## Fermi velocity and degree of spin polarisation near the Fermi level across crystals of two elements

Below you'll find 10 crystals of two elements with their Fermi velocity and degree of spin polarisation near the Fermi level. These are calculated values. The method was LDA, run in FLEUR. Before these calculations, the structures were relaxed with PBE.

| crystal | mean Fermi velocity (×10⁵ m/s) | degree of spin polarisation (%) |
|---|---|---|
| Co3Ru (C2/m) | 2.49 | 9.69 |
| FeCo2 (CdI2 type) | 2.65 | 44.06 |
| FeCo3 (C2/m) | 2.64 | 46.92 |
| MnZn (CsCl type) | 2.50 | 51.95 |
| FeSi (rock salt) | 2.29 | 56.88 |
| MnNi (P4/mmm) | 3.14 | 57.00 |
| MnRu (CsCl type) | 4.54 | 65.36 |
| CoCu (NiAs type) | 2.89 | 67.01 |
| FeRh (CsCl type) | 2.84 | 70.64 |
| Fe2Ni (antifluorite) | 2.25 | 70.83 |

- In this set, the degree of spin polarisation near the Fermi level doesn't follow the Fermi velocity in any clear direction.
- The 4 crystals that contain cobalt have a mean degree of spin polarisation near the Fermi level of 41.92 %. The others average 62.11 %.
- Fe2Ni comes out with the highest degree of spin polarisation near the Fermi level, 70.83 %. At the other end is Co3Ru, with 9.69 %.
- The Fermi velocity hardly differs between Co3Ru and MnZn (2.49 ×10⁵ m/s and 2.50 ×10⁵ m/s). The degree of spin polarisation near the Fermi level does: 9.69 % for Co3Ru, 51.95 % for MnZn.